Calculated values of distance to the site's neighbours, density of states near the Fermi level and change in volume per atom are given below for 7 point defects in crystals that contain arsenic. All calculations were performed with PBE in SIESTA.

| crystal | crystal structure | defect | mean distance to neighbours (Å) | DOS within 0.4 eV of the Fermi level (states/eV per atom) | change in volume (%) |
|---|---|---|---|---|---|
| Ga3InSb2As2 | R3m | 12.5% N | 2.23 | 0.119 | -3.14 |
| GaInAsN | Pmm2 | 12.5% Si, −2% biaxial strain in the (100) plane | 2.44 | 0.165 | -1.44 |
| Ga3Sb2As | P3m1 | Ge-doped, cell of 24 atoms | 2.52 | 0.151 | -0.11 |
| AlGaAsN | P3m1 | 11.1% C | 1.99 | 0.136 | -4.45 |
| BeGeAsP | R3m | 25% S | 2.26 | 0.140 | -0.87 |
| LaZn2AlAs | P4/nmm | 25% Cd | 2.69 | 0.336 | 4.04 |
| GaIn2SbAs2 | P3m1 | 25% Sn | 2.74 | 0.195 | 2.44 |

The highest density of states near the Fermi level in the table is found for LaZn2AlAs with 25% Cd (0.336 states/eV per atom), the lowest for Ga3InSb2As2 with 12.5% N (0.119 states/eV per atom). In general, the density of states near the Fermi level is higher where the distance to the site's neighbours is larger. An exception is seen for Ga3InSb2As2 with 12.5% N and AlGaAsN with 11.1% C: Ga3InSb2As2 with 12.5% N has the larger distance to the site's neighbours of the two (2.23 Å against 1.99 Å), yet its density of states near the Fermi level is lower (0.119 states/eV per atom against 0.136 states/eV per atom).